## Calculated defect formation energy and outward shift of the neighbours of point defects in crystals that contain zirconium

The table lists 8 point defects in crystals that contain zirconium with their defect formation energy and outward shift of the neighbours. All values were calculated with PBE in the unnamed plane-wave code.

| crystal | crystal structure | defect | defect formation energy (eV) | mean outward shift of neighbours (Å) |
|---|---|---|---|---|
| ZrTi3Si4 | Pm | Zr-on-Ti antisite (site 2 of 3), cell of 32 atoms | -0.097 | 0.05 |
| ZrSi2 | Cmcm | Zr vacancy, cell of 29 atoms | 1.693 | -0.12 |
| ZrHfSi2O8 | Pm | O vacancy (site 4 of 8), cell of 23 atoms | 5.577 | 0.09 |
| ZrTi3O8 | C222 | O vacancy (site 2 of 3), cell of 35 atoms | 5.209 | 0.25 |
| ZrRuO4 | Cmmm | Zr vacancy, cell of 23 atoms | 9.802 | 0.20 |
| ZrGeTe4 | Cmc2_1 | Ge-on-Zr antisite, cell of 36 atoms | 3.618 | 0.03 |
| Zr6MnTe2 | P-62m | Mn-on-Te antisite, cell of 27 atoms | 2.678 | -0.06 |
| ZrHfBe10 | P6/mmm | Be vacancy (site 3 of 3), cell of 35 atoms | 2.496 | 0.02 |

The table shows a trend. When the defect formation energy is higher, the outward shift of the neighbours is mostly larger too. The Zr-on-Ti antisite in ZrTi3Si4 and the Mn-on-Te antisite in Zr6MnTe2 are a counterexample. With 2.678 eV against -0.097 eV, the Mn-on-Te antisite in Zr6MnTe2 has the higher defect formation energy. But its outward shift of the neighbours is smaller: -0.06 Å, against 0.05 Å for the Zr-on-Ti antisite in ZrTi3Si4. Of the crystals here, 3 contain oxygen. For them the mean outward shift of the neighbours is 0.18 Å, against -0.02 Å for the others. The outward shift of the neighbours ranges from -0.12 Å for the Zr vacancy in ZrSi2 to 0.25 Å for the O vacancy in ZrTi3O8.

We treat the defects as neutral. Atoms are exchanged with the pure elements in the energies given.